The mean nearest-neighbour distance, ionisation energy and band gap shown for these 9 films that contain carbon are calculated values, obtained with LDA in CP2K 2026.2.

| crystal | crystal structure | film | mean nearest-neighbour distance (Å) | ionisation energy (eV) | band gap (eV) |
|---|---|---|---|---|---|
| GeSn2C(11-20) | R3m | 3.9 Å | 2.169 | 4.659 | 0.5 |
| Si3Ge2C(11-20) | P3m1 | 3.6 Å | 2.049 | 5.029 | 0.6 |
| SiGePbC(11-20) | P3m1 | 3.8 Å | 1.983 | 4.879 | 0.8 |
| Si2Ge2SnC(100) | Imm2 | 3.8 Å | 2.013 | 5.079 | 0.9 |
| Mg2C(111) | antifluorite | 18.8 Å | 2.333 | 2.849 | 1.2 |
| Si5SnC6(10-10) | P31m | 9.5 Å | 1.832 | 5.880 | 1.7 |
| RbAsC2N2(100) | – | 9 Å, As at the surface | 1.569 | 4.796 | 2.4 |
| RbPC2N2(100) | – | 9 Å, P at the surface | 1.551 | 5.264 | 2.9 |
| RbC2N3(100) | – | 9 Å, N at the surface | 1.477 | 6.502 | 4.3 |

Of all the crystals listed, RbC2N3(100) has the largest band gap (4.3 eV) and GeSn2C(11-20) the smallest band gap (0.5 eV). Sorting the table by mean nearest-neighbour distance reveals a broad trend: crystals with a larger mean nearest-neighbour distance mostly have a smaller band gap. One pair that goes against it is Mg2C(111) and Si3Ge2C(11-20). Although Mg2C(111) has the larger mean nearest-neighbour distance, 2.333 Å compared with 2.049 Å, its band gap of 1.2 eV is larger than the 0.6 eV of Si3Ge2C(11-20). A mean band gap of 3.2 eV for the 3 crystals that contain rubidium stands against 0.9 eV for all the others.